Shear modulus and mean nearest-neighbour distance of crystals that contain bismuth

Below are 10 crystals that contain bismuth. For each, the table gives shear modulus and mean nearest-neighbour distance as calculated with SevenNet-l3i5 in SevenNet.

| crystal | shear modulus (GPa) | mean nearest-neighbour distance (Å) |
|---|---|---|
| TaPb2BiS6 (C2/m) | 13 | 2.57 |
| Li2NbBiO6 (R3) | 19 | 2.06 |
| AgBiTeO (P4/nmm) | 20 | 2.66 |
| Li5Bi (R32) | 8 | 3.04 |
| Fe2BiP (P-6m2) | 30 | 2.42 |
| AuBiO3 (Ama2) | 27 | 2.09 |
| Ga4BiSb3 (P-4m2) | 16 | 2.70 |
| LiBiO3 (R32) | 44 | 2.05 |
| Mg6BiSbAs2 (Ama2) | 17 | 2.73 |
| BiSbO4 (Cmmm) | 58 | 2.07 |

- There is a tendency here. Crystals with a higher shear modulus usually have a smaller mean nearest-neighbour distance.
- Compare Fe2BiP with Li2NbBiO6. Fe2BiP has the higher shear modulus (30 GPa against 19 GPa), but its mean nearest-neighbour distance is larger (2.42 Å against 2.06 Å).
- Mg6BiSbAs2 against TaPb2BiS6 is likewise an exception. Shear modulus: 17 GPa for Mg6BiSbAs2, 13 GPa for TaPb2BiS6. Mean nearest-neighbour distance: 2.73 Å for Mg6BiSbAs2, 2.57 Å for TaPb2BiS6. So Mg6BiSbAs2 has the higher shear modulus but the larger mean nearest-neighbour distance.

The calculations say nothing about whether all these crystals can be made. Several are hypothetical.